## Calculated density, minimum direct gap, mean nearest-neighbour distance and formation energy of crystals of two elements

This brief records the density, minimum direct gap, mean nearest-neighbour distance and formation energy calculated for 7 crystals of two elements. All values came from SCAN calculations run in VASP.

| crystal | density (g/cm³) | minimum direct gap (eV) | mean nearest-neighbour distance (Å) | formation energy (eV/atom) |
|---|---|---|---|---|
| MgO (rock salt) | 3.7 | 5.753 | 2.093 | −3.0812 |
| BaO2 (Pnma) | 5.7 | 4.171 | 1.822 | −2.1604 |
| B2O3 (Cmc2_1) | 3.1 | 9.598 | 1.423 | −2.6195 |
| Cs2O (Pnma) | 5.1 | 2.311 | 2.735 | −1.1074 |
| MgSe (rock salt) | 4.2 | 3.436 | 2.727 | −1.4298 |
| PtSe (P4_2/mmc) | 10.8 | 0.416 | 2.415 | −0.3975 |
| SnO2 (rutile) | 6.9 | 1.663 | 2.057 | −1.9345 |

Crystals with a higher density mostly had a smaller minimum direct gap. An exception appeared between BaO2 and Cs2O. The density was 5.7 g/cm³ for BaO2 and 5.1 g/cm³ for Cs2O, but the minimum direct gap was 4.171 eV and 2.311 eV, so the minimum direct gap of BaO2 was larger. The density was highest for PtSe, with 10.8 g/cm³, and lowest for B2O3, with 3.1 g/cm³.